Below you will find 11 point defects in crystals that contain osmium. Their distance to the site's neighbours and change in volume per atom were computed with MACE-MPA-0 in MACE.

| crystal | crystal structure | defect | mean distance to neighbours (Å) | change in volume (%) |
|---|---|---|---|---|
| SrCaOsH6 | F-43m | Co-doped, cell of 36 atoms | 1.56 | -1.60 |
| Al2Os | I4/mmm | Hg-doped, −1.6% biaxial strain in the (001) plane, cell of 48 atoms | 2.84 | 0.71 |
| OsSb2 | Pnnm | Te-doped, cell of 24 atoms | 2.91 | 0.03 |
| Os | hcp | Ru-doped, cell of 36 atoms | 2.72 | -0.02 |
| LiAgOs2O6 | R32 | C-doped, cell of 40 atoms | 2.10 | 0.80 |
| ZrOsP | P-62m | Se-doped, cell of 27 atoms | 2.64 | 1.02 |
| ZrOs | CsCl type | 25% Co | 2.83 | -1.72 |
| Ru3OsB8 | Amm2 | Fe-doped, cell of 36 atoms | 2.15 | -0.83 |
| HfOs2 | P6_3/mmc | Ta-doped, cell of 36 atoms | 3.07 | -0.53 |
| ScOs2 | P6_3/mmc | 25% Zr | 3.10 | 0.35 |
| LaOs4As12 | Im-3 | Mo-doped, cell of 34 atoms | 2.52 | 0.98 |

Knowing the distance to the site's neighbours of one of these crystals tells you little about its change in volume per atom.